### Crystals of four elements compared by band gap and effective electron mass

I ran PBE calculations in PySCF 2.15.1 for 6 crystals of four elements, and the table collects the resulting band gap and effective electron mass. Before these calculations, I had relaxed the crystal structures with r2SCAN. The mean atomic mass is not a result of the calculations. I read it off the formula.

| crystal | band gap (eV) | mean atomic mass (u) | electron mass (mₑ) |
|---|---|---|---|
| KTi2BiO6 (Fm-3m) | 1.295 | 43.98 | 0.3 |
| KScTi2O6 (Fm-3m) | 1.115 | 27.58 | 0.6 |
| KLaTi2O6 (Fm-3m) | 1.698 | 36.97 | 0.5 |
| SnPb2Te2S (Cm) | 0.381 | 136.73 | 0.2 |
| Hf2SiSnO8 (I-4m2) | 3.688 | 52.65 | 0.6 |
| HfSnSO2 (P4/mmm) | 0.750 | 72.25 | 0.1 |

Crystals with a higher mean atomic mass mostly turn out to have a smaller effective electron mass. The rule does not hold for Hf2SiSnO8 compared with KLaTi2O6. Its mean atomic mass is higher (52.65 u versus 36.97 u), but its effective electron mass is larger (0.6 mₑ versus 0.5 mₑ).